### Crystals that contain gallium: calculated formation energy and mean nearest-neighbour distance

For 7 crystals that contain gallium, we calculated the formation energy and mean nearest-neighbour distance with SevenNet-0+D3(BJ), using SevenNet. The results are given below.

<table>
<tr><th>crystal</th><th>structure</th><th>formation energy (eV/atom)</th><th>mean nearest-neighbour distance (Å)</th></tr>
<tr><td>AlGa3Sb4</td><td>Cm</td><td>-0.0897</td><td>2.655</td></tr>
<tr><td>Ga2In2TeSe3</td><td>P3m1</td><td>-0.4524</td><td>2.601</td></tr>
<tr><td>Ga3Tl3TeSe5</td><td>Cm</td><td>-0.3487</td><td>2.529</td></tr>
<tr><td>Ga2SbAs</td><td>Pmm2</td><td>-0.1840</td><td>2.527</td></tr>
<tr><td>Ga2In2SeS3</td><td>Cm</td><td>-0.6231</td><td>2.402</td></tr>
<tr><td>Y3AlGaIn3N8</td><td>Cm</td><td>-0.7952</td><td>2.258</td></tr>
<tr><td>Y2AlGaO6</td><td>R3</td><td>-3.1066</td><td>1.976</td></tr>
</table>

The mean nearest-neighbour distance mostly increases together with the formation energy. Ga2SbAs departs from this trend. Its formation energy is higher than that of Ga2In2TeSe3 (-0.1840 eV/atom against -0.4524 eV/atom), yet its mean nearest-neighbour distance is smaller (2.527 Å against 2.601 Å). The mean nearest-neighbour distance spans from 1.976 Å for Y2AlGaO6 to 2.655 Å for AlGa3Sb4.